The maximum gap near the Fermi level and defect formation energy given below were computed for 6 potassium interstitials at the PBEsol level, with VASP used for all runs.

<table>
<tr><th>crystal</th><th>crystal structure</th><th>defect</th><th>max. gap near the Fermi level (eV)</th><th>defect formation energy (eV)</th></tr>
<tr><td>KLiTa2O6</td><td>R3</td><td>K interstitial, cell of 31 atoms</td><td>2.43</td><td>−0.3</td></tr>
<tr><td>K4ZnAs2</td><td>R-3m</td><td>K interstitial, cell of 29 atoms</td><td>0.67</td><td>0.6</td></tr>
<tr><td>K2S</td><td>antifluorite</td><td>K interstitial, cell of 25 atoms</td><td>2.19</td><td>1.2</td></tr>
<tr><td>K4NaCl5</td><td>I4/m</td><td>K interstitial, cell of 31 atoms</td><td>4.98</td><td>1.9</td></tr>
<tr><td>K4Br2O</td><td>I4/mmm</td><td>K interstitial, cell of 36 atoms</td><td>0.87</td><td>1.1</td></tr>
<tr><td>K2Sn2O3</td><td>I2_13</td><td>K interstitial, cell of 29 atoms</td><td>1.11</td><td>2.9</td></tr>
</table>

Within this table, maximum gap near the Fermi level cannot be predicted from defect formation energy in any evident way. The lowest defect formation energy is obtained for the K interstitial in KLiTa2O6 (−0.3 eV) and the highest defect formation energy for the K interstitial in K2Sn2O3 (2.9 eV). All defects are taken as neutral, with energies given relative to the pure elements as the source and sink of atoms.